This memo reports band gap, transverse speed of sound and density for 15 crystals that contain magnesium. All values come from HSE06 calculations in the unnamed plane-wave code.

| crystal | structure | band gap (eV) | transverse speed of sound (km/s) | density (g/cm³) |
|---|---|---|---|---|
| Mg2Sc6N | Fm-3m | 0.00 | 4.144 | 2.894 |
| MgSc3O | Pm-3m | 0.00 | 4.656 | 3.244 |
| Y3MgN | Pm-3m | 0.00 | 3.337 | 4.358 |
| Mg3ZnSi2 | Pn-3m | 0.00 | 4.014 | 2.659 |
| Mg6Te5Se | C2/m | 1.18 | 2.704 | 4.754 |
| Mg2Cd2TeS3 | Cm | 1.84 | 2.148 | 3.919 |
| Mg2Cd2Te3S | Cm | 1.97 | 1.842 | 4.543 |
| Mg2Cd3Te5 | I-4m2 | 2.13 | 1.703 | 4.901 |
| Mg2Cd3Se5 | I-4m2 | 2.20 | 1.903 | 4.645 |
| Mg2Cd3S5 | I-4m2 | 2.87 | 2.292 | 3.729 |
| MgSb2O6 | C2/m | 3.28 | 3.026 | 5.444 |
| CaMg2Hg3O6 | C2/m | 3.48 | 1.922 | 7.426 |
| MgZnS2 | P3m1 | 3.62 | 2.921 | 2.992 |
| MgS | wurtzite | 4.53 | 3.178 | 2.063 |
| MgMnF6 | Fm-3m | 5.04 | 3.797 | 2.969 |

The transverse speed of sound and the density mostly move in opposite directions across the table. One exception is MgSc3O compared with MgS. Its transverse speed of sound is higher (4.656 km/s against 3.178 km/s), while its density is higher (3.244 g/cm³ against 2.063 g/cm³). MgSb2O6 also breaks the pattern. It has the higher transverse speed of sound (3.026 km/s against 2.148 km/s for Mg2Cd2TeS3), yet its density is higher (5.444 g/cm³ against 3.919 g/cm³). Mg2Cd3Se5 and CaMg2Hg3O6 have nearly the same transverse speed of sound, 1.903 km/s and 1.922 km/s, but clearly different densities, 4.645 g/cm³ and 7.426 g/cm³. These calculations do not establish that every crystal here can be made. Some exist only on paper.